# The minimum direct gap, formation energy and mean nearest-neighbour distance of crystals of space group Imm2 that contain phosphorus

The table below lists the minimum direct gap, formation energy and mean nearest-neighbour distance of 10 crystals of space group Imm2 that contain phosphorus, as calculated with LDA in SIESTA.

```
crystal	minimum direct gap (eV)	formation energy (eV/atom)	mean nearest-neighbour distance (Å)
AlB7P8	0.70	0.21	1.89
Ga2BP3	1.07	-0.31	2.10
Al2BP3	0.98	-0.41	2.11
In2BP3	0.49	-0.09	2.17
Al4GaP5	1.45	-0.57	2.35
AlGa2AsP2	1.75	-0.43	2.36
Ga3AsP2	1.41	-0.37	2.36
AlGaInP3	1.49	-0.39	2.39
Ga2InAsP2	0.71	-0.30	2.39
In3AsP2	0.35	-0.20	2.55
```

By and large, the minimum direct gap falls as the formation energy rises in this table, so that a higher formation energy usually means a smaller minimum direct gap. An exception is AlB7P8: its formation energy is higher than that of In3AsP2 (0.21 eV/atom against -0.20 eV/atom), yet its minimum direct gap is larger (0.70 eV against 0.35 eV).

Ga3AsP2 and Al2BP3 also run against the tendency. Although the formation energy of Ga3AsP2 is higher (-0.37 eV/atom, compared with -0.41 eV/atom for Al2BP3), its minimum direct gap is larger, at 1.41 eV as opposed to 0.98 eV. Along Al2BP3 -0.41 eV/atom, Ga2BP3 -0.31 eV/atom, In2BP3 -0.09 eV/atom, where one element moves down its group while the rest stay the same, the formation energy increases step by step.